This brief covers 8 crystals of two elements. The basal-plane lattice thermal conductivity at 300 K, entropy at 298 K and basal-plane thermal expansion coefficient at 300 K in the table come from my PET-OMAD-S calculations in UPET 0.3.1.

```
crystal          basal-plane lattice thermal conductivity at 300 K (W/(m K))  entropy at 298 K (J/(K·mol of atoms))  basal-plane thermal expansion coefficient at 300 K (×10⁻⁶/K)
Y2O3 (P-3m1)                                                            5.05                                  21.24                                                             8
ZnTe (wurtzite)                                                        16.41                                  41.15                                                            10
AlAs (wurtzite)                                                        56.70                                  28.46                                                             4
Si3Ge (R3m)                                                            66.09                                  22.77                                                             3
BeTe (wurtzite)                                                        71.21                                  26.42                                                             7
AlP (wurtzite)                                                         75.38                                  21.87                                                             4
BeO (P4_2/mnm)                                                        146.94                                   7.59                                                             0
AlN (R3m)                                                             237.97                                  10.34                                                             3
```

For basal-plane lattice thermal conductivity at 300 K, the range runs from 5.05 W/(m K) for Y2O3 up to 237.97 W/(m K) for AlN. As a rule, the basal-plane thermal expansion coefficient at 300 K is smaller where the basal-plane lattice thermal conductivity at 300 K is higher, with some exceptions. Compare AlP with Si3Ge: AlP has the higher basal-plane lattice thermal conductivity at 300 K (75.38 W/(m K) versus 66.09 W/(m K)), but a basal-plane thermal expansion coefficient at 300 K (4 ×10⁻⁶/K) that is larger than that of Si3Ge (3 ×10⁻⁶/K).